Maximum zone-centre phonon frequency without LO shift and shear modulus of crystals that contain titanium

Calculated values of maximum zone-centre phonon frequency without LO shift and shear modulus are reported here for 11 crystals that contain titanium. They were obtained with UPET at the PET-OMat-S level.

```
crystal,structure,"max. phonon at Γ, no LO shift (cm⁻¹)",shear modulus (GPa)
TiNbAl2Cu4,P4/mmm,310.65,47.37
Zr2Ti2CoPt,C2/m,336.73,64.84
Ti2V2PdSi3,Pmmm,390.07,61.59
Ti3Ir3Si2Ge,P-62m,425.38,81.18
LiTi2,P6_3/mmc,451.23,32.57
TiNb6N7,R-3m,518.22,81.56
TiNb3CN3,P4/mmm,553.46,130.14
HfTi2MnO6,R3,562.35,64.41
TiRuBi2O6,R-3,628.54,57.85
HfTiC2,P4/mmm,631.85,159.78
TiNbMo2O10,P4mm,825.70,36.09
```

The data do not reveal any clear connection between the shear modulus and the maximum zone-centre phonon frequency without LO shift. HfTiC2 shows the highest shear modulus of all entries, 159.78 GPa. At the other end of the range lies LiTi2, with 32.57 GPa.